Computed longitudinal speed of sound and band gap across crystals of two elements

For 18 crystals of two elements I computed the longitudinal speed of sound and band gap with r2SCAN+D3(BJ) in GPAW 26.7.0, and the results are collected in the table below. The mean atomic mass in the table is not a calculated result but follows directly from the formula.

```
crystal               longitudinal speed of sound (km/s)  band gap (eV)  mean atomic mass (u)
CdSe (rock salt)                                     4.2            0.0                 95.69
TiSe2 (Pa-3)                                         5.2            0.0                 68.60
KCl (rock salt)                                      4.2            6.0                 37.27
Rb2Se (antifluorite)                                 2.8            2.2                 83.30
NaH (rock salt)                                      6.2            4.5                 12.00
Rb2S (antifluorite)                                  3.1            2.4                 67.67
SiSe2 (I-42d)                                        3.6            2.7                 62.01
Mg2Sn (antifluorite)                                 5.1            0.3                 55.77
LiMg (CsCl type)                                     6.4            0.0                 15.62
AlP (wurtzite)                                       8.2            2.3                 28.98
ZnSe (rock salt)                                     4.7            0.0                 72.18
CsI (CsCl type)                                      2.3            4.6                129.91
CsCl (CsCl type)                                     3.0            5.9                 84.18
NaF (rock salt)                                      6.0            7.3                 20.99
Sr3Ca5 (I4/mmm)                                      3.5            0.0                 57.91
KH (rock salt)                                       4.5            3.9                 20.05
CdS (rock salt)                                      4.8            0.7                 72.23
ZnSe (zinc blende)                                   4.5            2.0                 72.18
```

There is a general tendency for the mean atomic mass to be lower where the longitudinal speed of sound is higher, with some exceptions. This does not hold for CdS and Sr3Ca5: the longitudinal speed of sound of CdS is higher (4.8 km/s compared with 3.5 km/s), but its mean atomic mass is higher, 72.23 u against 57.91 u. The longitudinal speed of sound is highest for AlP, at 8.2 km/s, and lowest for CsI, at 2.3 km/s.